Calculated substitution energy and change in volume per atom for 9 point defects in crystals that contain tantalum are tabulated here. Method: SevenNet-0, program: SevenNet.

| crystal | crystal structure | defect | substitution energy (eV) | change in volume (%) |
|---|---|---|---|---|
| Hf2Ta3NbC6 | Pm | F-doped, cell of 24 atoms | -1.99 | 1.2 |
| YTaBe2Si2 | P-3m1 | Lu-doped, cell of 24 atoms | 0.15 | -0.9 |
| TaNb2N3 | P-6m2 | P-doped, cell of 24 atoms | 2.63 | 4.0 |
| TiTaAl6 | Cmmm | Sn-doped, cell of 32 atoms | 0.83 | 1.7 |
| TaNbCN | Amm2 | Zr-doped, cell of 24 atoms | -1.29 | 1.0 |
| Ta2O5 | C2/c | Ag-doped, cell of 28 atoms | 12.97 | 1.7 |
| Zr2Ta5C7 | R-3m | F-doped, cell of 42 atoms | -1.52 | 1.0 |
| BaSrTa2O6 | P4/mmm | Cl-doped, cell of 40 atoms | 4.53 | 2.5 |
| Ta5Si3 | I4/mcm | Sb-doped, cell of 32 atoms | 1.15 | 1.6 |

Ag-doped Ta2O5 has the highest substitution energy (12.97 eV), F-doped Hf2Ta3NbC6 the lowest (-1.99 eV). As a rule, though not without exceptions, a crystal with a higher substitution energy also has a larger change in volume per atom. Lu-doped YTaBe2Si2 and F-doped Hf2Ta3NbC6 run against this: Lu-doped YTaBe2Si2 has the higher substitution energy (0.15 eV against -1.99 eV), yet its change in volume per atom is smaller, -0.9 % against 1.2 %. The defect energies assume neutral defects and atoms exchanged with the pure elements.